This table holds calculated values of the surface energy and band gap for 8 films that contain lithium. The calculations were done in Quantum ESPRESSO at the PBEsol level.

| crystal | crystal structure | film | surface energy (J/m²) | band gap (eV) |
|---|---|---|---|---|
| LiSn2As2(11-20) | R-3m | 4.0 Å | 0.598 | 0.0 |
| Li4WO4(101) | I4/m | 11.6 Å | 0.350 | 0.0 |
| Li2GaPd(110) | F-43m | 12.8 Å | 1.064 | 0.0 |
| LiTiS2(10-10) | P-3m1 | 8.8 Å | 0.692 | 0.0 |
| Li3As(111) | Cu3Au type | 9.1 Å | 0.530 | 0.0 |
| Rb2LiRhCl6(10-10) | P-3m1 | 11.9 Å | 0.117 | 1.7 |
| NaLiH4N2(010) | Fdd2 | 10.5 Å | 0.211 | 2.3 |
| LiSiNO(100) | Pca2_1 | 7.8 Å | 1.664 | 3.6 |

The surface energy ranges from 0.117 J/m² for Rb2LiRhCl6(10-10) up to 1.664 J/m² for LiSiNO(100). For this set of crystals, the band gap and the surface energy vary without any clear link between them.